**Minimum optical phonon frequency, density and volume per atom calculated for crystals that contain aluminium**

Using VASP 6.6.1 with PBEsol, we computed the minimum optical phonon frequency, density and volume per atom of 10 crystals that contain aluminium. The results are listed in the table.

```
crystal,structure,min. optical phonon at Γ (cm⁻¹),density (g/cm³),volume per atom (Å³)
MgAlPt2,P2_1,72.80,12.11,15.132
Al4NiPt3,R3,99.39,11.23,13.896
AlIn3Pt2,Cmmm,47.78,10.29,20.483
TiNb3Al2Ru6,P-3m1,103.26,9.43,14.489
AlGaAu2S4,I-4,-34.98,6.25,20.549
AlIn6Sb7,R3,43.69,5.49,33.863
AlBiAsP,Pmm2,56.30,5.23,27.110
Al2Ga2As3P,Pm,76.43,4.21,22.150
Al2Ga,CdI2 type,71.83,4.15,16.511
AlGaB2P4,P-42m,146.25,3.23,15.583
```

I found that a higher minimum optical phonon frequency usually went together with a smaller volume per atom. An exception to this was AlBiAsP: its minimum optical phonon frequency (56.30 cm⁻¹) was higher than that of AlGaAu2S4 (-34.98 cm⁻¹), but its volume per atom (27.110 Å³) was larger than that of AlGaAu2S4 (20.549 Å³). The minimum optical phonon frequency ranged from -34.98 cm⁻¹ for AlGaAu2S4 to 146.25 cm⁻¹ for AlGaB2P4.

We reported imaginary phonon frequencies as negative numbers in the table. Where one appeared, the structure was not stable in this form.